# Computed formation energy, density and lattice parameter a across crystals of space group P3m1 that contain tellurium

For 15 crystals of space group P3m1 that contain tellurium, the formation energy, density and lattice parameter a were calculated with LDA, using SIESTA, and the results are collected in the table. Mean atomic masses were worked out from the formulas and do not depend on the method of calculation. The calculations describe each crystal as given, but they do not tell whether all of them can be made. Some of them exist only on paper.

```
crystal,formation energy (eV/atom),mean atomic mass (u),density (g/cm³),a (Å)
WMoTeSe3,-0.472,107.38,8.58,3.33
NbW3Te3Se5,-0.393,118.51,9.08,3.38
Ti2TeSeS2,-1.130,61.07,4.90,3.40
ZrTi3Te3Se5,-1.063,84.37,6.06,3.62
Zr2Te2SeS,-1.120,91.45,5.89,3.72
Zr2HfVTe8,-0.723,119.39,7.36,3.81
Pt3Te2Se4,-0.313,128.48,10.08,3.85
Al2CuGeTe5,-0.212,92.02,6.34,3.96
Sn2Te3Se,-0.097,116.53,6.70,4.03
Ge2SbPTe5,-0.048,104.00,6.45,4.12
Sb8TeSe3,-0.101,111.55,6.61,4.15
AuGe2SbTe5,-0.033,122.44,7.61,4.22
AuSn2SbTe5,-0.122,132.68,7.66,4.33
AuPb2SbTe5,-0.132,152.35,8.51,4.35
MgMnTe2,-0.190,83.61,4.45,4.47
```

The highest formation energy in this set belongs to AuGe2SbTe5 (-0.033 eV/atom) and the lowest to Ti2TeSeS2 (-1.130 eV/atom). In most pairs of crystals, the one with the larger lattice parameter a also has the higher formation energy.

MgMnTe2 and Ge2SbPTe5 go against this tendency: MgMnTe2 has the larger lattice parameter a (4.47 Å against 4.12 Å), yet its formation energy is lower, -0.190 eV/atom against -0.048 eV/atom. The tendency is broken by Zr2Te2SeS and WMoTeSe3 as well. Here the larger lattice parameter a belongs to Zr2Te2SeS, 3.72 Å as opposed to 3.33 Å, whereas the formation energy is lower for Zr2Te2SeS (-1.120 eV/atom) than for WMoTeSe3 (-0.472 eV/atom). Splitting the table into the 3 crystals that contain zirconium and the rest gives mean formation energy values of -0.969 eV/atom and -0.270 eV/atom.